The data set covers 7 films with (110) faces that contain sulfur. For each of them the surface energy, mean nearest-neighbour distance and band gap were calculated in Quantum ESPRESSO 7.5 with PBE, and the results are listed in the table.

| crystal | crystal structure | film | surface energy (J/m²) | mean nearest-neighbour distance (Å) | band gap (eV) |
|---|---|---|---|---|---|
| BeS(110) | zinc blende | 5.2 Å | 0.7 | 2.049 | 2.2 |
| ZrS(110) | P4/nmm | 7.7 Å | 0.6 | 2.530 | 0.0 |
| AgPS3(110) | C2/m | 22.6 Å | 0.0 | 2.151 | 1.4 |
| Ba3ZnP2S(110) | P4/mmm | 6.6 Å | 0.3 | 2.704 | 0.8 |
| SnS(110) | Pnma | 5.7 Å | 0.4 | 2.518 | 1.0 |
| CdS(110) | zinc blende | 6.3 Å | 0.4 | 2.510 | 1.7 |
| PbS(110) | rock salt | 6.4 Å | 0.6 | 2.919 | 0.0 |

In general, the mean nearest-neighbour distance runs against the band gap: where the band gap is larger, the mean nearest-neighbour distance is usually smaller. One departure from this trend is Ba3ZnP2S(110): its band gap of 0.8 eV is larger than that of ZrS(110) (0.0 eV), yet its mean nearest-neighbour distance, 2.704 Å, is larger than the 2.530 Å of ZrS(110).